## Point defects in crystals that contain tin: distance to the site's neighbours and change in volume per atom

The table below lists the calculated distance to the site's neighbours and change in volume per atom of 18 point defects in crystals that contain tin, obtained with PBE in VASP.

| crystal | crystal structure | defect | mean distance to neighbours (Å) | change in volume (%) |
|---|---|---|---|---|
| Si4SnC5 | R3m | 6.67% N | 1.96 | -0.43 |
| Ba2ZrSnO6 | Fm-3m | Nb-doped, cell of 40 atoms | 2.06 | -0.42 |
| SiSn | I-4m2 | 6.67% B | 2.13 | -2.98 |
| SiGe2Sn | R3m | B-doped, cell of 28 atoms | 2.19 | -3.59 |
| SnO2 | rutile | 12.5% F, +3% biaxial strain in the (001) plane | 2.27 | 3.33 |
| SnC | P6_3mc | 25% B | 2.28 | 3.23 |
| MgSnP2 | P3m1 | O-doped, cell of 36 atoms | 2.36 | -2.56 |
| Mg2SiSnN4 | I-4 | Bi-doped, cell of 32 atoms | 2.39 | 4.01 |
| Si6SnC | P-42m | 8.33% In | 2.56 | 3.71 |
| Tl2SnAs2S6 | P-3 | Cd-doped, cell of 33 atoms | 2.57 | -0.13 |
| SnS2 | Fd-3m | Sb-doped, cell of 24 atoms | 2.66 | 0.31 |
| SiGe3Sn2 | P3m1 | In-doped, cell of 24 atoms | 2.67 | -0.22 |
| CuAg2Sn | Pmm2 | 25% Ga | 2.85 | -2.59 |
| Sn2Pb3SeS4 | Cm | Sb-doped, cell of 30 atoms | 2.88 | -0.41 |
| AgSnSe2 | R-3m | 25% Pb | 2.98 | 1.31 |
| Sn3TeSe2 | P-3m1 | As-doped, cell of 24 atoms | 2.99 | -1.53 |
| BaSnO3 | cubic perovskite | 25% K | 3.00 | -0.24 |
| Mg6CuSn | Amm2 | 4.17% In | 3.18 | 0.20 |

At the top of the range stands Bi-doped Mg2SiSnN4, with a change in volume per atom of 4.01 %. At the bottom stands B-doped SiGe2Sn, with -3.59 %. No clear connection between change in volume per atom and distance to the site's neighbours can be read from these values. For O-doped MgSnP2 the change in volume per atom is -2.56 %, for CuAg2Sn with 25% Ga it is -2.59 %, nearly equal. Their distance to the site's neighbours, however, is 2.36 Å and 2.85 Å respectively.